The table lists 8 films with (100) faces with their work function and density of states near the Fermi level. I calculated all values with PBE in VASP 6.6.1.

| crystal | crystal structure | film | work function (eV) | DOS within 0.2 eV of the Fermi level (states/eV per atom) |
|---|---|---|---|---|
| Cu6Pt(100) | C2/m | 12.9 Å | 4.601 | 0.37 |
| Zn2Al5(100) | C2/m | 9.4 Å | 3.979 | 0.43 |
| Al5Co2Rh3(100) | C2/m | 12.0 Å | 4.528 | 0.45 |
| CuAu2Pt3(100) | C2/m | 17.3 Å | 5.264 | 0.62 |
| LiNiP(100) | P4/nmm | 9.3 Å | 4.349 | 0.64 |
| LaPt2Si2(100) | P4/nmm | 4.3 Å | 3.923 | 0.72 |
| CaSn(100) | Cmcm | 9.6 Å | 3.506 | 0.75 |
| MoO2(100) | P4_2/mnm | 9.3 Å | 4.641 | 0.79 |

Sorting by density of states near the Fermi level does not bring the work function into any recognisable order. MoO2(100) has the highest density of states near the Fermi level here (0.79 states/eV per atom), while Cu6Pt(100) has the lowest (0.37 states/eV per atom).